Using GPAW with PBE, the mean nearest-neighbour distance and density were computed for 11 crystals of space group Pa-3. The table below summarises the results. No calculation was needed for the mean atomic mass, which was derived from the formula of each crystal.

\begin{tabular}{lrrr}
\hline
crystal & mean nearest-neighbour distance (Å) & mean atomic mass (u) & density (g/cm³) \\
\hline
ReTe2 & 2.6953 & 147 & 10.48 \\
PtSb2 & 2.7124 & 146 & 10.40 \\
IrSe2 & 2.5162 & 117 & 10.31 \\
PtAs2 & 2.4767 & 115 & 10.29 \\
PtP2 & 2.2727 & 86 & 8.94 \\
PdSb2 & 2.7162 & 117 & 8.23 \\
SnO2 & 2.1064 & 50 & 7.29 \\
NiAs2 & 2.4059 & 70 & 7.12 \\
CuSe2 & 2.4444 & 74 & 6.26 \\
AlSb & 2.6595 & 74 & 4.52 \\
CdP2 & 2.2890 & 58 & 4.44 \\
\hline
\end{tabular}

The table showed a tendency for the mean atomic mass to be higher in crystals where the mean nearest-neighbour distance was larger. One exception was PdSb2, whose mean nearest-neighbour distance of 2.7162 Å was larger than the 2.6953 Å of ReTe2, while its mean atomic mass, 117 u, was lower than that of ReTe2, 147 u. Of the crystals in the table, PdSb2 had the largest mean nearest-neighbour distance, at 2.7162 Å, and SnO2 the smallest, at 2.1064 Å.